A table of density, formation energy and mean nearest-neighbour distance for crystals of space group P3m1

The density, formation energy and mean nearest-neighbour distance shown below were not measured but calculated, with rVV10 in the unnamed code, for 11 crystals of space group P3m1. The values of mean atomic mass are not outcomes of the calculations but follow from the formula of each crystal.

```
crystal        mean atomic mass (u)  density (g/cm³)  formation energy (eV/atom)  mean nearest-neighbour distance (Å)
Y3GeSbS7                       57.1             3.81                      -1.490                                2.707
ScGaGe2S5                      46.7             3.75                      -0.894                                2.582
ScGeSnSbSeS4                   62.8             4.39                      -0.798                                2.728
Ta2W2Te3Se2S3                 113.9             8.27                      -0.500                                2.602
In8TeSe6S                      97.0             5.17                      -0.461                                2.709
Ga2AsI                         85.3             4.35                      -0.259                                2.692
Ga2IN                          70.1             5.16                      -0.068                                2.535
V3GeSnC3                       47.5             5.19                       0.204                                2.083
Sn2Te5SeC                     107.4             6.06                       0.370                                2.891
Pb2Te5SeC                     127.0             6.98                       0.375                                2.936
Ge2Te5SeC                      97.1             5.98                       0.456                                2.794
```

- Reading down the column, we find that the formation energy is highest for Ge2Te5SeC, at 0.456 eV/atom, and lowest for Y3GeSbS7, at -1.490 eV/atom.
- The formation energy and the density generally go up together here: where the formation energy is higher, the density is usually higher too.
- The comparison of V3GeSnC3 with Ta2W2Te3Se2S3 goes against the trend. Although V3GeSnC3 has the higher formation energy of the two, 0.204 eV/atom rather than -0.500 eV/atom, its density is lower: 5.19 g/cm³ against 8.27 g/cm³.